# Computed minimum optical phonon frequency and volume per atom for crystals of two elements

We calculate minimum optical phonon frequency and volume per atom for 11 crystals of two elements with vdW-DF3-opt1, running Quantum ESPRESSO, and list the results below.

```
crystal     structure  min. optical phonon at Γ (cm⁻¹)  volume per atom (Å³)
SiO2             Pa-3                              324                   7.4
MgC2             C2/m                              154                  11.9
TiS         NiAs type                              250                  14.5
Pd2Si    antifluorite                              187                  15.3
Pt2Si    antifluorite                              158                  15.5
InN          wurtzite                               84                  15.6
CaC2             C2/m                               94                  15.6
Ti3Sn      Cu3Au type                              161                  17.4
BaC2             C2/m                               40                  22.6
HfSe2       CdI2 type                               94                  24.5
SiTe2            Ibam                               48                  32.8
```

We see a general tendency for a larger volume per atom to go with a lower minimum optical phonon frequency. Not every pair follows the pattern. For Pd2Si and MgC2, the volumes per atom are 15.3 Å³ and 11.9 Å³, so Pd2Si has the larger volume per atom, yet the minimum optical phonon frequencies are 187 cm⁻¹ and 154 cm⁻¹, and the minimum optical phonon frequency of Pd2Si is the higher one. SiO2 has the highest minimum optical phonon frequency in the table, at 324 cm⁻¹, and BaC2 the lowest, at 40 cm⁻¹.